## Crystals that contain silicon: density, maximum zone-centre phonon frequency without LO shift, minimum optical phonon frequency and mean nearest-neighbour distance

Calculated values of density, maximum zone-centre phonon frequency without LO shift, minimum optical phonon frequency and mean nearest-neighbour distance for 9 crystals that contain silicon follow. Method: PET-MAD-S 1.6+D3(BJ), program: UPET.

```
crystal    structure  density (g/cm³)  max. phonon at Γ, no LO shift (cm⁻¹)  min. optical phonon at Γ (cm⁻¹)  mean nearest-neighbour distance (Å)
HfSiSn2O8       Cmmm             7.23                                828.82                            85.37                                1.909
HfSi4GeN8      F-43m             6.11                               1059.46                           186.88                                1.883
ZnSiO3          C2/m             5.04                                936.98                           111.74                                1.754
Si2GeO6         C222             2.87                               1156.79                          -102.17                                1.621
Si2GeC         I-42d             3.98                                679.97                           163.46                                2.041
HfSi2O6         C222             3.64                               1142.90                           -95.80                                1.647
HfSi4C5        I-4m2             5.19                                891.86                           106.35                                1.916
CaSiAs2        I-42d             3.84                                423.10                            54.67                                2.482
SiS2        P4_2/nmc             2.46                                642.90                            45.14                                2.147
```

Where the density is higher, the minimum optical phonon frequency is usually higher too. The trend breaks for HfSiSn2O8 and Si2GeC. Although the density of HfSiSn2O8 is higher, at 7.23 g/cm³ against 3.98 g/cm³, its minimum optical phonon frequency of 85.37 cm⁻¹ is lower than the 163.46 cm⁻¹ of Si2GeC. 4 entries contain oxygen. Their minimum optical phonon frequency averages -0.21 cm⁻¹, compared with 111.30 cm⁻¹ for the others.

The table lists imaginary phonon frequencies as negative numbers. Any such entry means the structure is not stable in this form.